Crystals of space group P-4 that contain selenium: lattice parameter a and shear modulus

We run PET-MAD-S 1.6 calculations in UPET on 7 crystals of space group P-4 that contain selenium and collect their lattice parameter a and shear modulus in the table below.

```
crystal       a (Å)  shear modulus (GPa)
AlCuSeS        5.45                31.25
GaCuSeS        5.47                31.26
Si3SnSe8       5.86                12.93
TlCuSeS        5.75                20.76
ZnCu2SnSe2S2   5.56                26.81
InCuSeS        5.65                22.15
Ge3SnSe8       5.91                12.19
```

Of all these crystals, AlCuSeS shows the smallest lattice parameter a at 5.45 Å, while Ge3SnSe8 reaches 5.91 Å, the largest lattice parameter a here. The table shows a clear tendency. Crystals whose shear modulus is higher mostly have a lattice parameter a that is smaller. Not every pair follows it. GaCuSeS has a shear modulus of 31.26 GPa and AlCuSeS one of 31.25 GPa, but the lattice parameter a of GaCuSeS is 5.47 Å, which is larger than the 5.45 Å of AlCuSeS. If we split the table, the 3 crystals that contain tin average 5.78 Å in lattice parameter a, while the rest average 5.58 Å. AlCuSeS 5.45 Å, GaCuSeS 5.47 Å, InCuSeS 5.65 Å, TlCuSeS 5.75 Å: we swap one element for the next one down its group, and the lattice parameter a goes up at every step.